This table covers 11 crystals that contain aluminium. For each crystal it gives the effective hole mass and band gap. The values come from calculations with r2SCAN+D3(BJ) in VASP 6.6.1.

```json
[
  {"crystal": "AlBAsN", "structure": "P-6m2", "hole mass (mₑ)": 0.19, "band gap (eV)": 0.845},
  {"crystal": "AlGa2Tl3TeSe5", "structure": "Cm", "hole mass (mₑ)": 0.19, "band gap (eV)": 0.651},
  {"crystal": "Al3Ga2As5", "structure": "I-4m2", "hole mass (mₑ)": 0.22, "band gap (eV)": 1.649},
  {"crystal": "AlAs", "structure": "zinc blende", "hole mass (mₑ)": 0.27, "band gap (eV)": 1.785},
  {"crystal": "Al4GaAs3P2", "structure": "I-4m2", "hole mass (mₑ)": 0.28, "band gap (eV)": 1.794},
  {"crystal": "AlIn3Se4", "structure": "Cm", "hole mass (mₑ)": 0.30, "band gap (eV)": 1.157},
  {"crystal": "AlSbAs2", "structure": "Pmn2_1", "hole mass (mₑ)": 0.43, "band gap (eV)": 0.865},
  {"crystal": "AlN", "structure": "wurtzite", "hole mass (mₑ)": 0.71, "band gap (eV)": 5.020},
  {"crystal": "AlGaBN3", "structure": "Cm", "hole mass (mₑ)": 0.85, "band gap (eV)": 1.962},
  {"crystal": "AlGaO3", "structure": "R3m", "hole mass (mₑ)": 0.90, "band gap (eV)": 2.710},
  {"crystal": "AlB6N7", "structure": "Fmm2", "hole mass (mₑ)": 1.13, "band gap (eV)": 3.724}
]
```

The effective hole mass and the band gap tend to rise together. There may be exceptions. An exception is AlSbAs2. Its effective hole mass of 0.43 mₑ is larger than the 0.27 mₑ of AlAs. Its band gap of 0.865 eV is smaller than the 1.785 eV of AlAs. AlGaO3 and AlN also depart from the tendency: AlGaO3 has the larger effective hole mass (0.90 mₑ against 0.71 mₑ), yet its band gap is smaller (2.710 eV against 5.020 eV). AlN has the largest band gap, with 5.020 eV. AlGa2Tl3TeSe5 has the smallest, with 0.651 eV.